Calculated band gap and density for crystals that contain oxygen

This table holds band gap and density for 11 crystals that contain oxygen, each obtained from r2SCAN+D4 calculations run in the unnamed code.

<table>
<tr><th>crystal</th><th>structure</th><th>band gap (eV)</th><th>density (g/cm³)</th></tr>
<tr><td>MgHg3O4</td><td>P3m1</td><td>0.00</td><td>9.13</td></tr>
<tr><td>In2O3</td><td>P-4m2</td><td>0.00</td><td>6.60</td></tr>
<tr><td>LiH3CO3</td><td>Pna2_1</td><td>5.88</td><td>1.57</td></tr>
<tr><td>MgHg3S2O2</td><td>P3m1</td><td>0.00</td><td>7.54</td></tr>
<tr><td>In2O3</td><td>P-3m1</td><td>1.34</td><td>7.53</td></tr>
<tr><td>Au2SO4</td><td>Fddd</td><td>1.31</td><td>7.19</td></tr>
<tr><td>NaAl3Ag2O6</td><td>C2/m</td><td>1.96</td><td>5.71</td></tr>
<tr><td>SrCd2O3</td><td>Immm</td><td>0.54</td><td>6.74</td></tr>
<tr><td>Al2GaInO6</td><td>R3</td><td>4.05</td><td>5.73</td></tr>
<tr><td>Cu4SO</td><td>P-43m</td><td>1.42</td><td>5.35</td></tr>
<tr><td>CaAl4O7</td><td>C2/c</td><td>4.82</td><td>2.92</td></tr>
</table>

As a rule, the entries with higher densities show smaller band gaps. In2O3 (P-3m1) and In2O3 (P-4m2) go against this: In2O3 (P-3m1) has the higher density (7.53 g/cm³ against 6.60 g/cm³), yet its band gap is larger, 1.34 eV against 0.00 eV.